This file covers 12 point defects in crystals that contain arsenic. Their defect formation energy, maximum shift of a host atom and outward shift of the neighbours are results of calculations with PBEsol in VASP, not measured values.

```
crystal     crystal structure                                                      defect  defect formation energy (eV)  max. shift of a host atom (Å)  mean outward shift of neighbours (Å)
Ga2InAs2N                P3m1                 As vacancy (next to 4 Ga), cell of 23 atoms                          2.53                          0.669                                 -0.15
In6As5P                    Cm                  In vacancy (site 6 of 6), cell of 23 atoms                          3.40                          0.347                                 -0.28
BeCdSn2As4              I-42m                                Be vacancy, cell of 31 atoms                          1.75                          0.248                                 -0.23
In6Sb5As                 P3m1                  In vacancy (site 1 of 6), cell of 35 atoms                          2.07                          0.532                                 -0.51
GaIn4As2P3                R3m           P-on-As antisite (next to 4 In), cell of 30 atoms                         -0.08                          0.081                                 -0.06
AlGaAsN                  P3m1           Al-on-Ga antisite (4-fold site), cell of 32 atoms                         -1.45                          0.072                                 -0.06
Al5GaAs6                 Pmm2           As-on-Al antisite (site 3 of 3), cell of 24 atoms                          2.19                          0.131                                  0.13
MoAsP                      Cm           Mo-on-As antisite (6-fold site), cell of 36 atoms                          2.04                          0.090                                  0.00
AlGa5As4P2                 Pm  Al-on-P antisite (next to 1 Al and 3 Ga), cell of 24 atoms                          2.76                          0.127                                  0.11
Al2SbAs                  P3m1           As-on-Sb antisite (site 3 of 3), cell of 48 atoms                         -0.69                          0.192                                 -0.13
In3Sb2As                 P3m1                         Sb-on-As antisite, cell of 24 atoms                          0.14                          0.165                                  0.12
GaB2Sb2As                Imm2                          B-on-Ga antisite, cell of 30 atoms                          1.14                          0.241                                 -0.23
```

The outward shift of the neighbours and the maximum shift of a host atom broadly move in opposite directions: where the outward shift of the neighbours is larger, the maximum shift of a host atom is usually smaller. The tendency does not hold for the As-on-Al antisite in Al5GaAs6 and the Al-on-Ga antisite in AlGaAsN. Although the outward shift of the neighbours of the As-on-Al antisite in Al5GaAs6 is larger (0.13 Å compared with -0.06 Å), its maximum shift of a host atom, 0.131 Å, is larger than that of the Al-on-Ga antisite in AlGaAsN, 0.072 Å.